Calculated ionisation energy, minimum direct gap and electron affinity for films that contain oxygen

Calculated ionisation energy, minimum direct gap and electron affinity are given for 6 films that contain oxygen. The calculations were done with PBE+D2 in Quantum ESPRESSO. For the structures, an earlier relaxation with PBEsol was used.

| crystal | crystal structure | film | ionisation energy (eV) | minimum direct gap (eV) | electron affinity (eV) |
|---|---|---|---|---|---|
| MgO(001) | rock salt | 10.5 Å | 5.2 | 3.662 | 1.6 |
| NaLiAl2O4(010) | C2/m | 7.1 Å | 5.3 | 3.123 | 2.1 |
| LiNbO3(0001) | R-3 | 9.5 Å | 6.7 | 4.088 | 2.7 |
| NaNO2(100) | Imm2 | 7.1 Å | 5.5 | 2.620 | 3.1 |
| ZrO2(100) | – | 8 Å, O at the surface | 7.3 | 3.631 | 3.7 |
| Zr3Se2O4(100) | – | 8 Å, Se at the surface | 5.7 | 0.952 | 5.0 |

The ionisation energy ranges from 5.2 eV for MgO(001) to 7.3 eV for ZrO2(100). The ionisation energy and the electron affinity tend to rise together. A higher ionisation energy is mostly found with a larger electron affinity. Against this tendency, the electron affinity of LiNbO3(0001) (2.7 eV) is smaller than that of NaNO2(100) (3.1 eV), although LiNbO3(0001) has a higher ionisation energy (6.7 eV against 5.5 eV).